For 16 hafnium-doped crystals we calculated the substitution energy and change in volume per atom with r2SCAN, using the unnamed plane-wave code. The results are collected in the table below.

| crystal | crystal structure | defect | substitution energy (eV) | change in volume (%) |
|---|---|---|---|---|
| YC2 | I4/mmm | Hf-doped, cell of 24 atoms | 1.2 | -3.118 |
| AcN | wurtzite | Hf-doped, cell of 36 atoms | -1.1 | -2.797 |
| ThAu | Cmcm | Hf-doped, cell of 24 atoms | 0.7 | -2.011 |
| CaF2 | fluorite | Hf-doped, cell of 24 atoms | 5.4 | -0.577 |
| Zr5Ga3O | P6_3/mcm | Hf-doped, cell of 36 atoms | 0.3 | -0.273 |
| ZrN | rock salt | Hf-doped, cell of 32 atoms | 0.1 | -0.219 |
| ScPtSb | half-Heusler | Hf-doped, cell of 48 atoms | 1.6 | 0.119 |
| TaNb2N3 | Cm | Hf-doped, cell of 36 atoms | -0.3 | 0.404 |
| Nb | bcc | Hf-doped, cell of 32 atoms | 0.2 | 0.643 |
| Nb3In | Pm-3n | Hf-doped, cell of 32 atoms | -0.2 | 0.745 |
| Ta2Si | I4/mcm | Hf-doped, cell of 24 atoms | -0.2 | 0.802 |
| Ti5Nb | P6/mmm | Hf-doped, cell of 36 atoms | 0.1 | 0.919 |
| TiTaC2 | Pmmn | Hf-doped, cell of 32 atoms | 0.1 | 1.349 |
| ZnTe | zinc blende | Hf-doped, cell of 32 atoms | 1.8 | 1.737 |
| TiO2 | I4/m | Hf-doped, cell of 36 atoms | -0.9 | 1.906 |
| ZnS | P6_3mc | Hf-doped, cell of 32 atoms | 1.8 | 2.114 |

No clear relationship between the change in volume per atom and the substitution energy is apparent in this table.

Only neutral defects are considered, and atoms are taken from or returned to the pure elements.